The table below gives the formation energy and mean nearest-neighbour distance for 11 crystals of space group R3, all of them calculated with PBEsol in GPAW.

| crystal | formation energy (eV/atom) | mean nearest-neighbour distance (Å) |
|---|---|---|
| TiW | 0.05 | 2.5709 |
| Cd6TeSeS4 | -0.57 | 2.5499 |
| Li2WGeSe6 | -0.45 | 2.4638 |
| Si14GeSn | 0.14 | 2.3687 |
| GePb6C5 | 1.33 | 2.3217 |
| Zn2GePbO6 | -1.35 | 1.9606 |
| Ag6AsPO6 | -0.66 | 1.9439 |
| MgZnGe2O6 | -1.95 | 1.9092 |
| Mg2SiSnO6 | -2.45 | 1.8863 |
| ZnCdSiGeO6 | -1.85 | 1.8792 |
| ZnCdSi2O6 | -2.12 | 1.8464 |

- The mean nearest-neighbour distance and the formation energy broadly go together in this table. A larger mean nearest-neighbour distance usually comes with a higher formation energy.
- This does not hold for Cd6TeSeS4 and GePb6C5. Although Cd6TeSeS4 has the larger mean nearest-neighbour distance (2.5499 Å against 2.3217 Å), its formation energy (-0.57 eV/atom) is lower than that of GePb6C5 (1.33 eV/atom).
- At 1.33 eV/atom, the formation energy of GePb6C5 is the highest in the table. The lowest formation energy, -2.45 eV/atom, belongs to Mg2SiSnO6.
- I find a mean formation energy of -1.73 eV/atom for the 6 crystals that contain oxygen, and of 0.10 eV/atom for the rest.